Calculated effective electron mass, band gap and effective hole mass of crystals that contain zinc

I ran rSCAN calculations in VASP for 8 crystals that contain zinc, and the table below gives the effective electron mass, band gap and effective hole mass that came out of them. Before these calculations, the structures were relaxed with r2SCAN. The column with the mean atomic mass needs no calculation, as it is fixed by the formula.

```
crystal	structure	electron mass (mₑ)	band gap (eV)	hole mass (mₑ)	mean atomic mass (u)
Ca3ZnF8	Pm-3m	0.6	5.8	3.002	28.1
CaZn3F8	Pm-3m	0.5	4.6	2.139	32.4
CaZn6CdS8	P-42m	0.2	2.4	0.559	50.1
Zn5HgS6	Pm	0.2	1.8	0.449	60.0
Mg3Zn2Cd3Se8	Pm	0.1	1.7	0.412	73.3
Mg3Zn2Cd3Te8	Pm	0.1	1.6	0.342	97.6
ZnBeCd3Te4Se	C222	0.1	1.4	0.254	100.1
Zn5HgTe6	Pm	0.1	1.2	0.214	107.8
```

No crystal in the table has a band gap above that of Ca3ZnF8, which is 5.8 eV, or below that of Zn5HgTe6, which is 1.2 eV. The order by band gap is the exact reverse of the order by mean atomic mass for every crystal in the table. The 3 crystals that contain calcium have a mean band gap of 4.3 eV, while the others average 1.5 eV.